# Computed density of states near the Fermi level and formation energy of crystals that contain lanthanum

Using Quantum ESPRESSO at the PBEsol level, we obtain the density of states near the Fermi level and formation energy of 15 crystals that contain lanthanum, listed in the table.

\begin{tabular}{lrr}
\hline
crystal & DOS within 0.2 eV of the Fermi level (states/eV per atom) & formation energy (eV/atom) \\
\hline
LaCo2Si (R-3m) & 0.85 & -0.48 \\
LaIr2Si2 (P4/nmm) & 0.60 & -1.05 \\
Li3LaMn2 (P6/mmm) & 0.92 & 0.37 \\
LaMg2Ni (Cmcm) & 0.61 & -0.21 \\
LaCuO3 (R-3c) & 0.27 & -2.10 \\
LaCoSb3 (C2/m) & 0.45 & -0.41 \\
La4Se3 (R-3m) & 0.97 & -1.64 \\
La2HgSi2Pb (Imm2) & 0.38 & -0.47 \\
LaCuPO (P4/nmm) & 0.39 & -1.83 \\
La2MnFeO6 (R-3) & 0.30 & -2.60 \\
Li3La (Fm-3m) & 1.23 & 0.23 \\
LiLaIn6 (P4/mmm) & 0.49 & -0.32 \\
LaZn3Si2 (P6/mmm) & 0.46 & -0.21 \\
KLaRuSnO6 (F-43m) & 0.41 & -1.87 \\
La3Zn (Cu3Au type) & 1.12 & -0.06 \\
\hline
\end{tabular}

The formation energy spans from -2.60 eV/atom for La2MnFeO6 to 0.37 eV/atom for Li3LaMn2. The table shows a tendency for the formation energy to increase with the density of states near the Fermi level. A comparison of La4Se3 and LaZn3Si2 runs against this tendency. La4Se3 has the higher density of states near the Fermi level of the two (0.97 states/eV per atom against 0.46 states/eV per atom), while its formation energy (-1.64 eV/atom) is lower than that of LaZn3Si2 (-0.21 eV/atom). LaCo2Si and LiLaIn6 also depart from the tendency. LaCo2Si has the higher density of states near the Fermi level of the two, at 0.85 states/eV per atom against 0.49 states/eV per atom, yet its formation energy of -0.48 eV/atom is lower than the -0.32 eV/atom of LiLaIn6. The mean formation energy is -2.10 eV/atom among the 4 crystals that contain oxygen and -0.39 eV/atom among the others.